## Calculated longitudinal speed of sound, elastic constant C44, elastic constant C12 and transverse speed of sound for crystals of three elements

This table contains calculated values of the longitudinal speed of sound, elastic constant C44, elastic constant C12 and transverse speed of sound for 8 crystals of three elements. The calculations were made with PET-MAD-S 1.6 in UPET.

```
crystal	structure	longitudinal speed of sound (km/s)	C44 (GPa)	C12 (GPa)	transverse speed of sound (km/s)
NaMoO3	cubic perovskite	7.97	70	86.44	4.412
Zr3HfN4	P-6m2	7.21	144	102.66	4.375
VW2N3	R32	6.33	123	224.22	3.367
Hf2GaC	R-3m	4.84	73	65.46	2.910
Ta4SiC3	P6_3/mmc	5.24	175	135.93	2.886
KAgBr2	P-3m1	2.95	9	20.38	1.414
InAuSn2	P-3m1	2.71	13	45.61	1.274
Au4IN	I-4m2	3.00	19	70.14	1.216
```

The elastic constant C44 ranges from 9 GPa for KAgBr2 to 175 GPa for Ta4SiC3. Where the elastic constant C12 is higher, the elastic constant C44 is usually higher too. NaMoO3 does not follow this tendency. Compared with Hf2GaC, it has the higher elastic constant C12 (86.44 GPa against 65.46 GPa), but the lower elastic constant C44 (70 GPa against 73 GPa).